This table gives calculated values of the band gaps for 11 crystals of three elements. The calculations used SCAN and were carried out in GPAW. Prior to these calculations, the structures were relaxed with PBE+D3(BJ). Unlike the other quantities, the mean atomic mass is determined by the formula alone and was not calculated.

```
crystal   structure  mean atomic mass (u)  band gap (eV)
ZnHgCl4       P-4m2                  68.0          2.610
Al2SeS        P-6m2                  41.2          1.583
Cu2WS4        I-42m                  62.7          1.538
LiSbO2         P4mm                  40.2          1.449
LiLaO2       P4/mmm                  44.5          1.325
ZrSeS          P3m1                  67.4          0.748
GaInSe2      P6_3mc                  85.6          0.732
In3Se2S          Cm                  89.1          0.718
Mo2TeSe3       P3m1                  92.7          0.686
TaMoS4           Pm                  67.5          0.000
Ta2Se3S         R3m                 105.1          0.000
```

As a rule, though with some deviations, the crystals whose band gap is larger are those whose mean atomic mass is lower. ZnHgCl4 and LiLaO2 do not follow the tendency. The band gap is 2.610 eV for ZnHgCl4 and 1.325 eV for LiLaO2, so larger for ZnHgCl4, while the mean atomic mass of ZnHgCl4 (68.0 u) is higher than that of LiLaO2 (44.5 u).